### A table of linear thermal expansion coefficient at 300 K, mean nearest-neighbour distance and heat capacity at 300 K for crystals that contain aluminium

The table below lists the linear thermal expansion coefficient at 300 K, mean nearest-neighbour distance and heat capacity at 300 K of 14 crystals that contain aluminium, all calculated with PET-OMAD-S in UPET.

```
crystal,linear thermal expansion at 300 K (×10⁻⁶/K),mean nearest-neighbour distance (Å),isobaric heat capacity at 300 K (J/(K·mol of atoms))
AlAg (P4/mmm),20,2.798,24.67
Al2CuAg (P2/m),22,2.668,24.39
Al2SbP (R-3m),21,2.604,24.27
AlAg (Pmmn),15,2.701,24.03
Al3Cu (Cmmm),23,2.722,23.98
AlCu (R-3m),16,2.577,23.61
AlRh (CsCl type),10,2.572,22.70
Al4Rh3Ir (Im-3m),9,2.576,22.66
AlNi (Pmmn),12,2.460,22.66
Al3Mo2 (I4/mmm),9,2.582,22.48
Al3SbAsP (Cm),3,2.440,21.96
Al2InAs2N (I-4m2),5,2.255,21.86
AlGaO3 (R3c),7,1.886,17.76
ScAlN2 (P3m1),3,1.940,17.34
```

Next, compare heat capacity at 300 K and mean nearest-neighbour distance. In this table, a higher heat capacity at 300 K usually goes along with a larger mean nearest-neighbour distance. Exceptions do occur, such as AlRh compared with Al3Mo2. With 22.70 J/(K·mol of atoms) against 22.48 J/(K·mol of atoms), AlRh has the higher heat capacity at 300 K, but its mean nearest-neighbour distance (2.572 Å) is smaller than that of Al3Mo2 (2.582 Å). A second exception appears when we compare Al2CuAg with Al3Cu. Of the two, Al2CuAg has the higher heat capacity at 300 K (24.39 J/(K·mol of atoms) against 23.98 J/(K·mol of atoms)), yet its mean nearest-neighbour distance is smaller than that of Al3Cu (2.668 Å against 2.722 Å). On average, the heat capacity at 300 K is 24.36 J/(K·mol of atoms) for the 3 crystals that contain silver and 21.93 J/(K·mol of atoms) for the remaining ones.